## Calculated density, band gap and lattice parameter a for crystals of space group I-4

We look at 8 crystals of space group I-4 in this table. The density, band gap and lattice parameter a were calculated with optB86b-vdW, using VASP. No calculation is behind the mean atomic mass. You can read it off the formula.

| crystal | mean atomic mass (u) | density (g/cm³) | band gap (eV) | a (Å) |
|---|---|---|---|---|
| BAsO4 | 25 | 3.6 | 4.27 | 4.48 |
| LiAgB2O4 | 25 | 4.8 | 2.63 | 4.52 |
| Al2GaInN4 | 37 | 5.1 | 2.04 | 4.59 |
| LaYV2O8 | 38 | 5.0 | 2.75 | 5.12 |
| Si2GeSnN4 | 38 | 4.9 | 0.00 | 5.22 |
| LiAgB2S4 | 33 | 3.6 | 2.06 | 5.42 |
| LiAgB2Se4 | 57 | 5.1 | 1.94 | 5.74 |
| LiAgB2Te4 | 81 | 5.7 | 1.44 | 6.13 |

Of all crystals here, BAsO4 has the largest band gap: 4.27 eV. Si2GeSnN4 has the smallest band gap: 0.00 eV. Compare the band gap with the lattice parameter a. On the whole, a larger band gap comes with a smaller lattice parameter a. The tendency does not always hold. For LiAgB2Se4 the band gap is 1.94 eV, for Si2GeSnN4 it is 0.00 eV. The lattice parameter a of LiAgB2Se4 is 5.74 Å, which is larger than the 5.22 Å of Si2GeSnN4. The mean band gap is 3.22 eV for the 3 crystals that contain oxygen. It is 1.50 eV for all the others.